# Calculated substitution energy, density of states near the Fermi level and change in volume per atom for platinum-doped crystals

Let's start with the table. It holds the substitution energy, density of states near the Fermi level and change in volume per atom of 15 platinum-doped crystals, all computed with PBE in the unnamed code.

| crystal | crystal structure | defect | substitution energy (eV) | DOS within 0.4 eV of the Fermi level (states/eV per atom) | change in volume (%) |
|---|---|---|---|---|---|
| VFeB2 | Amm2 | Pt-doped, cell of 28 atoms | 1.31 | 0.58 | 2.5 |
| GdPd2P2 | I4/mmm | Pt-doped, cell of 25 atoms | 0.23 | 0.56 | 0.2 |
| SrPd2As2 | P4/mmm | Pt-doped, cell of 30 atoms | 0.19 | 0.42 | 0.1 |
| CoSi2 | fluorite | Pt-doped, cell of 24 atoms | 0.11 | 0.32 | 3.0 |
| CuAu4 | R-3m | Pt-doped, cell of 35 atoms | 0.09 | 0.31 | -0.5 |
| Fe | I4/mmm | Pt-doped, cell of 32 atoms | 0.04 | 1.28 | 1.7 |
| Ru | fcc | Pt-doped, cell of 27 atoms | -0.33 | 1.07 | 0.4 |
| NiPdSi2 | P2_1/m | Pt-doped, cell of 32 atoms | -0.37 | 0.33 | 0.1 |
| MnCuAs | Pnma | Pt-doped, cell of 24 atoms | -0.52 | 0.61 | 1.8 |
| Al2NiRu | Heusler | Pt-doped, cell of 32 atoms | -0.77 | 0.37 | 1.1 |
| HfFe2 | cubic Laves | Pt-doped, cell of 24 atoms | -0.83 | 0.84 | 1.7 |
| Cu8Ag3AuSn4 | Cm | Pt-doped, cell of 32 atoms | -0.88 | 0.30 | -0.7 |
| AlNi | R-3m | Pt-doped, +1.6% biaxial strain in the (0001) plane, cell of 32 atoms | -0.89 | 0.49 | 0.7 |
| In4CuAg | I422 | Pt-doped, cell of 24 atoms | -1.25 | 0.40 | -1.5 |
| LaNi2 | cubic Laves | Pt-doped, cell of 24 atoms | -1.31 | 0.70 | 1.5 |

- The substitution energy spans from -1.31 eV for Pt-doped LaNi2 up to 1.31 eV for Pt-doped VFeB2.
- Sorting by change in volume per atom tells you little about the substitution energy. The two don't follow each other in any obvious way in this set.
- The 4 crystals that contain nickel have a mean substitution energy of -0.83 eV. For the rest, the mean is -0.17 eV.

We treat the defects as neutral, and the energies refer to exchanging atoms with the pure elements.